### Distance to the site's neighbours and density of states near the Fermi level for a set of point defects in crystals that contain palladium

The following 6 point defects in crystals that contain palladium were calculated with HSEsol, using the unnamed plane-wave code. For each crystal the table shows the distance to the site's neighbours and density of states near the Fermi level.

```
crystal	crystal structure	defect	mean distance to neighbours (Å)	DOS within 0.4 eV of the Fermi level (states/eV per atom)
Pd2Si	P-62m	Cu-doped, cell of 27 atoms	2.4314	0.14
Cu3Pd	Cu3Au type	8.33% Au	2.6563	0.23
TaPd3	I4/mmm	Au-doped, cell of 36 atoms	2.7765	0.27
Cu2AuPd6Sn3	Pmmm	25% Ga	2.7977	0.32
ScInPdPt	F-43m	Tl-doped, cell of 32 atoms	2.8538	0.37
Pd	fcc	As-doped, cell of 27 atoms	2.7082	1.15
```

Crystals with a higher density of states near the Fermi level mostly have a larger distance to the site's neighbours as well, though this is a tendency and not a strict rule. As-doped Pd and Cu2AuPd6Sn3 with 25% Ga go against this trend. As-doped Pd has the higher density of states near the Fermi level of the two (1.15 states/eV per atom against 0.32 states/eV per atom), yet its distance to the site's neighbours (2.7082 Å) is smaller than that of Cu2AuPd6Sn3 with 25% Ga (2.7977 Å). Tl-doped ScInPdPt has the largest distance to the site's neighbours in the table (2.8538 Å), and Cu-doped Pd2Si the smallest (2.4314 Å).